Formation energy, mean nearest-neighbour distance and density calculated for crystals of space group Pm

The following table gives the formation energy, mean nearest-neighbour distance and density of 9 crystals of space group Pm, as calculated in the unnamed plane-wave code with r2SCAN. Whether all of these crystals can be made is not something these calculations can tell. Some of them are known only on paper.

```
crystal,formation energy (eV/atom),mean nearest-neighbour distance (Å),density (g/cm³)
TaNi6Ir2Si3,-0.45,2.35,11.5
Ag5AuSn2,-0.01,2.94,10.7
ZrHf3Si2C2,-0.45,2.35,10.3
Zr3HfSi2C2,-0.49,2.36,7.6
AlGa2InAs4,-0.46,2.47,5.0
Al4SnPbO8,-2.70,1.82,4.7
YAl2GaN4,-1.24,1.93,4.5
Si5SnN8,-0.94,1.75,3.9
HfV3O8,-2.81,1.79,3.9
```

In most cases, a higher formation energy goes together with a higher density. Compare Si5SnN8 and Al4SnPbO8: the formation energy is higher for Si5SnN8 (-0.94 eV/atom as opposed to -2.70 eV/atom), yet the density of Si5SnN8 is lower, at 3.9 g/cm³ against 4.7 g/cm³. Taking the 3 crystals that contain aluminium as one group, their mean density is 4.7 g/cm³. The remaining crystals have a mean of 8.0 g/cm³.